For 9 point defects in crystals that contain nitrogen, the maximum atomic spin moment and maximum gap near the Fermi level given below were calculated with r2SCAN+D3(BJ)-ATM using the unnamed code. Before these calculations, the structures had been relaxed using r2SCAN.

| crystal | crystal structure | defect | max. spin moment of an atom (μB) | max. gap near the Fermi level (eV) |
|---|---|---|---|---|
| Ca2Mg4AsN3 | Cm | La-doped, cell of 30 atoms | 0.1 | 0.29 |
| YSc5In2N8 | R3m | Si-doped, cell of 48 atoms | 0.2 | 0.30 |
| ScAl2GaN4 | Pm | N interstitial, cell of 33 atoms | 0.2 | 1.73 |
| ZnGeN2 | Pna2_1 | Ag-doped, cell of 32 atoms | 0.3 | 1.57 |
| NaNO3 | R-3c | N vacancy, cell of 29 atoms | 0.3 | 1.79 |
| YSc2In2N5 | Imm2 | C-doped, cell of 30 atoms | 0.5 | 0.55 |
| ScInN2 | Pmn2_1 | C-doped, cell of 32 atoms | 0.5 | 0.98 |
| Si2Ge3SnN8 | Pm | Ge vacancy (site 3 of 3), cell of 27 atoms | 0.7 | 1.14 |
| Ta3N5 | Cmcm | Re-doped, cell of 48 atoms | 0.9 | 0.76 |

Knowing the maximum atomic spin moment of one of these crystals gives little indication of its maximum gap near the Fermi level. The N vacancy in NaNO3 shows the largest maximum gap near the Fermi level in the table (1.79 eV), while La-doped Ca2Mg4AsN3 shows the smallest maximum gap near the Fermi level (0.29 eV).